## Results for crystals of space group Cmmm: Poisson's ratio and bulk modulus

The table below lists the Poisson's ratio and bulk modulus of 8 crystals of space group Cmmm. All values were calculated with PBE in the unnamed code.

| crystal | Poisson's ratio | bulk modulus (GPa) |
|---|---|---|
| TaIrO4 | 0.37 | 250 |
| TiSiO4 | 0.25 | 235 |
| HfWO4 | 0.35 | 229 |
| HfNbO4 | 0.32 | 216 |
| InPO4 | 0.30 | 194 |
| WMoSi2Ge2 | 0.17 | 188 |
| Ba2SrZr2SnO9 | 0.25 | 147 |
| Li7Pb2 | 0.17 | 24 |

In most pairs of crystals, the one with the higher bulk modulus also has the higher Poisson's ratio. The tendency does not hold for TiSiO4 compared with HfNbO4. With 235 GPa its bulk modulus is higher than the 216 GPa of HfNbO4, while its Poisson's ratio of 0.25 is lower than 0.32.